**Mean nearest-neighbour distance, Young's modulus and density, crystals that contain nitrogen**

Mean nearest-neighbour distance, Young's modulus and density of 10 crystals that contain nitrogen, from PBE calculations in SIESTA 5.4.2.

```
crystal	structure	mean nearest-neighbour distance (Å)	Young's modulus (GPa)	density (g/cm³)
Mg3GaN	Pm-3m	2.34	125.3	3.2
Sr6BiSbN2	Fm-3m	2.83	88.8	5.1
GaN	R-3m	1.77	214.6	5.5
TiMoN	P2_1/c	2.05	233.6	7.1
Li2HfN2	P-3m1	2.12	268.0	7.2
Hf3N4	Fd-3m	2.12	249.3	10.5
HfMoN2	P-6m2	2.21	444.3	11.4
TaNbN2	P-6m2	2.24	566.1	11.4
Hf4C3N	Pm-3m	2.31	457.1	12.8
HfN	NiAs type	2.28	376.9	13.5
```

Young's modulus ranges from 88.8 GPa for Sr6BiSbN2 to 566.1 GPa for TaNbN2. On the whole, the higher the density, the higher the Young's modulus. An exception is HfN: its density is higher than that of TaNbN2 (13.5 g/cm³ against 11.4 g/cm³), yet its Young's modulus is lower (376.9 GPa against 566.1 GPa).